Data: maximum shift of a host atom, outward shift of the neighbours and density of states near the Fermi level of point defects in crystals that contain sulfur

The following 19 point defects in crystals that contain sulfur are listed with their maximum shift of a host atom, outward shift of the neighbours and density of states near the Fermi level, as calculated in VASP with PBE+D3(BJ).

| crystal | crystal structure | defect | max. shift of a host atom (Å) | mean outward shift of neighbours (Å) | DOS within 0.4 eV of the Fermi level (states/eV per atom) |
|---|---|---|---|---|---|
| NbS2 | CdI2 type | S vacancy, +1% biaxial strain in the (0001) plane, cell of 26 atoms | 0.4 | 0.367 | 0.4 |
| VMoTe2S2 | P3m1 | Te-on-Mo antisite, cell of 24 atoms | 0.3 | 0.220 | 0.5 |
| NbSnS4 | P2/m | Sn-on-S antisite (next to 2 Nb and 1 Sn), cell of 24 atoms | 0.5 | 0.200 | 0.3 |
| TaWS4 | P-3m1 | S-on-W antisite, cell of 36 atoms | 0.2 | 0.085 | 0.4 |
| TaMo3Se2S6 | P3m1 | Se-on-S antisite (site 1 of 6), cell of 36 atoms | 0.0 | 0.044 | 0.2 |
| NbMoS4 | P-6m2 | Mo vacancy, cell of 23 atoms | 0.1 | 0.043 | 0.7 |
| Pt2Se3S | Cm | S vacancy, cell of 35 atoms | 0.1 | 0.022 | 0.3 |
| NbW2MoS8 | Pmm2 | Mo-on-W antisite (site 2 of 2), cell of 24 atoms | 0.0 | −0.001 | 0.2 |
| TiMoSe2S2 | P3m1 | Ti-on-Mo antisite, cell of 24 atoms | 0.0 | −0.004 | 0.5 |
| ReWMo2S8 | Pmm2 | Re-on-Mo antisite (site 1 of 2), cell of 24 atoms | 0.1 | −0.008 | 0.2 |
| Mo4Te3SeS4 | P3m1 | Te vacancy (site 1 of 3), cell of 35 atoms | 0.0 | −0.023 | 0.1 |
| TaW3Se4S4 | P3m1 | S vacancy (site 3 of 4), cell of 35 atoms | 0.0 | −0.025 | 0.2 |
| NbSnSeS3 | P3m1 | S vacancy (site 1 of 3), cell of 23 atoms | 0.7 | −0.032 | 0.3 |
| Hf2TeSe2S | P3m1 | Se-on-Te antisite, cell of 24 atoms | 0.0 | −0.042 | 0.2 |
| TaWSe2S2 | P3m1 | S vacancy (next to 3 W), cell of 23 atoms | 0.0 | −0.043 | 0.4 |
| V2TeS3 | P3m1 | S-on-Te antisite, cell of 24 atoms | 0.1 | −0.052 | 0.6 |
| TaMoTe2S2 | P-6m2 | Mo-on-Ta antisite, cell of 24 atoms | 0.1 | −0.060 | 0.5 |
| Sn2Te2SeS | P3m1 | Te vacancy (site 1 of 2), cell of 23 atoms | 0.2 | −0.067 | 0.4 |
| TiMoSe3S | P3m1 | Ti vacancy (next to 6 Se), cell of 35 atoms | 0.2 | −0.152 | 0.3 |

For these crystals, maximum shift of a host atom and outward shift of the neighbours are not related in any evident way. The S vacancy in NbS2 has the largest outward shift of the neighbours in the table (0.367 Å), the Ti vacancy in TiMoSe3S the smallest (−0.152 Å). Mean outward shift of the neighbours: 0.115 Å for the 5 crystals that contain niobium, −0.007 Å for the rest.